### Results for crystals that contain zinc: calculated density, net spin moment per atom and formation energy

This table reports calculated density, net spin moment per atom and formation energy for 6 crystals that contain zinc. All values come from PBEsol calculations performed in VASP 6.6.1.

```json
[
  {"crystal": "Cs6ZnCuCl10", "structure": "I-42m", "density (g/cm³)": 3.566, "net moment per atom (μB)": 0.06, "formation energy (eV/atom)": -1.670},
  {"crystal": "ZnCr4CoO8", "structure": "F-43m", "density (g/cm³)": 5.344, "net moment per atom (μB)": 1.07, "formation energy (eV/atom)": -1.759},
  {"crystal": "ZnFeCo4O8", "structure": "R3m", "density (g/cm³)": 6.231, "net moment per atom (μB)": 0.29, "formation energy (eV/atom)": -1.218},
  {"crystal": "Mn2ZnAl", "structure": "P4/mmm", "density (g/cm³)": 6.585, "net moment per atom (μB)": 1.26, "formation energy (eV/atom)": -0.075},
  {"crystal": "Mn6ZnGaN2", "structure": "Fm-3m", "density (g/cm³)": 7.851, "net moment per atom (μB)": 0.71, "formation energy (eV/atom)": -0.366},
  {"crystal": "Zn4CdCoAu2", "structure": "R-3m", "density (g/cm³)": 11.615, "net moment per atom (μB)": 0.09, "formation energy (eV/atom)": -0.063}
]
```

Crystals with a higher formation energy tend to have a higher density as well, although the trend is not without exceptions. An exception is Cs6ZnCuCl10. Its formation energy (-1.670 eV/atom) is higher than that of ZnCr4CoO8 (-1.759 eV/atom), yet its density, 3.566 g/cm³, is lower than the 5.344 g/cm³ of ZnCr4CoO8. Zn4CdCoAu2 shows the highest density in the set, 11.615 g/cm³, while the lowest density, 3.566 g/cm³, is found for Cs6ZnCuCl10.